Values: volume per atom and density of 11 crystals that contain oxygen, obtained from SevenNet-l3i5 calculations run in SevenNet 0.13.0. Mean atomic mass comes from the formula, not from the calculations.

\begin{tabular}{lrrrr}
\hline
crystal & structure & mean atomic mass (u) & volume per atom (Å³) & density (g/cm³) \\
\hline
TiO2 & Pbca & 26.62 & 11.0 & 4.007 \\
TiVO4 & P-42\_1m & 27.13 & 10.5 & 4.291 \\
InHO2 & Pmn2\_1 & 36.96 & 10.4 & 5.895 \\
MgZn5O6 & P31m & 37.27 & 12.4 & 4.996 \\
ZnCu3O4 & Pm-3m & 40.00 & 9.6 & 6.890 \\
Zr2NbO6 & I4/mmm & 41.26 & 11.2 & 6.131 \\
HfSiSn2O8 & Immm & 47.67 & 11.5 & 6.882 \\
Ba2TiSnO6 & Fm-3m & 53.72 & 13.9 & 6.422 \\
Ba3Nb2O8 & R-3m & 55.83 & 18.2 & 5.095 \\
Hf2Pb4Sb2O13 & Imm2 & 77.97 & 14.8 & 8.725 \\
SiPb3O & Pm-3m & 133.14 & 26.0 & 8.506 \\
\hline
\end{tabular}

Of all entries, Hf2Pb4Sb2O13 has the highest density, at 8.725 g/cm³, while TiO2 has the lowest, at 4.007 g/cm³. In most pairs of crystals, the one with the higher mean atomic mass also has the higher density. Compare Ba3Nb2O8 and ZnCu3O4: the mean atomic mass is 55.83 u against 40.00 u, so higher for Ba3Nb2O8, but the density of Ba3Nb2O8, 5.095 g/cm³, is lower than the 6.890 g/cm³ of ZnCu3O4. The lower density of Ba3Nb2O8 comes from its larger volume per atom, 18.2 Å³ against 9.6 Å³ for ZnCu3O4. This outweighs its heavier atoms. Mean density: 4.907 g/cm³ for the 3 crystals that contain titanium, 6.640 g/cm³ for the rest.